Listed below are the minimum optical phonon frequency, maximum zone-centre phonon frequency without LO shift and mean nearest-neighbour distance of 11 crystals of space group I-4m2, as obtained from calculations at the PET-MAD-S 1.6 level with UPET. The column for mean atomic mass is derived from the chemical formulae rather than from the calculations.

```
crystal	min. optical phonon at Γ (cm⁻¹)	mean atomic mass (u)	max. phonon at Γ, no LO shift (cm⁻¹)	mean nearest-neighbour distance (Å)
ZrTiW2N4	-270.41	70	542.7	2.144
YAlGa2N4	-257.86	39	716.5	2.038
CaMgNCl	-213.18	28	604.8	2.267
KScF4	-159.64	27	581.4	2.046
LuSc2AlN4	-155.40	43	641.4	2.154
ZrTiNb2N4	-142.25	48	553.6	2.185
Sc2GeTe2S2	-133.24	69	254.2	2.717
ZrTi2WGe4	-82.80	83	313.2	2.568
GaSb2As2P	-73.78	82	230.9	2.602
HfTi2TaN4	-67.56	64	559.3	2.151
MgGaIn	69.26	70	234.5	2.863
```

The data suggest a general tendency: where the mean nearest-neighbour distance is larger, the minimum optical phonon frequency is usually higher too. One departure from the trend concerns CaMgNCl and HfTi2TaN4. With 2.267 Å against 2.151 Å, CaMgNCl has the larger mean nearest-neighbour distance, but its minimum optical phonon frequency (-213.18 cm⁻¹) is lower than that of HfTi2TaN4 (-67.56 cm⁻¹). The 6 crystals that contain nitrogen have a mean minimum optical phonon frequency of -184.44 cm⁻¹, compared with -76.04 cm⁻¹ for the remaining ones. For ZrTiW2N4 the mean nearest-neighbour distance is 2.144 Å, for HfTi2TaN4 it is 2.151 Å, practically the same. Their minimum optical phonon frequency, however, is -270.41 cm⁻¹ and -67.56 cm⁻¹ respectively. Negative entries in the phonon frequency table represent imaginary frequencies. Their presence shows that the structure is not stable in the form considered.